## Table of densities: crystals of space group P4/nmm

Using VASP at the SG4 level, I obtained the densities of 8 crystals of space group P4/nmm, as listed below. The mean atomic mass is not a result of my calculations. It follows directly from the formula.

```
crystal	density (g/cm³)	mean atomic mass (u)
BaScGeF	4.64	68.5
BaAlGeF	4.97	64.0
BaGaGeF	5.81	74.7
In2SeS	6.16	85.2
AlAu	11.36	112.0
AgPd	11.48	107.1
ZnAu	13.91	131.2
AgAu	14.99	152.4
```

In most cases, the crystal with the higher density also has the higher mean atomic mass. One counterexample is BaAlGeF compared with BaScGeF. Its density is higher (4.97 g/cm³ versus 4.64 g/cm³), while its mean atomic mass is lower (64.0 u versus 68.5 u). More room per atom makes BaScGeF the less dense crystal, even with its heavier atoms: the volume per atom is 24.488 Å³ for BaScGeF and 21.378 Å³ for BaAlGeF.